### Band gap and volume per atom computed for crystals that contain arsenic

Table 1 gives calculated values of band gap and volume per atom for 13 crystals that contain arsenic. The calculations used HSE06 and were run in VASP. The mean atomic mass requires no calculation beyond the formula of each crystal.

```
crystal       structure  band gap (eV)  volume per atom (Å³)  mean atomic mass (u)
CaMg2AsP           P3m1            2.0                22.387                    39
GaAsO3              R3m            4.3                12.557                    39
Zn2GePbAs4           C2            0.4                24.536                    89
Ga3InAs4          Pm-3m            0.0                20.045                    78
Cd2SiGeAs2P2         P1            1.6                23.182                    67
Mg2HgAs2           P3m1            0.4                21.684                    80
Mg2Ge2SbAs2P         C2            1.5                25.377                    62
AlGa2InAs4         Amm2            1.2                24.127                    73
Al3InAs4           Pmm2            2.0                24.094                    62
Ga3In2As5          Imm2            0.7                24.986                    81
GaAs          rock salt            0.0                18.908                    72
In2SbAs            P3m1            0.0                31.751                   107
CaSiAs2           I-42d            1.6                24.154                    55
```

Where the band gap is larger, the mean atomic mass is usually lower. One exception concerns Ga3In2As5 and GaAs. Of the two, Ga3In2As5 has the larger band gap, at 0.7 eV compared with 0.0 eV. Its mean atomic mass of 81 u is nevertheless higher than the 72 u found for GaAs.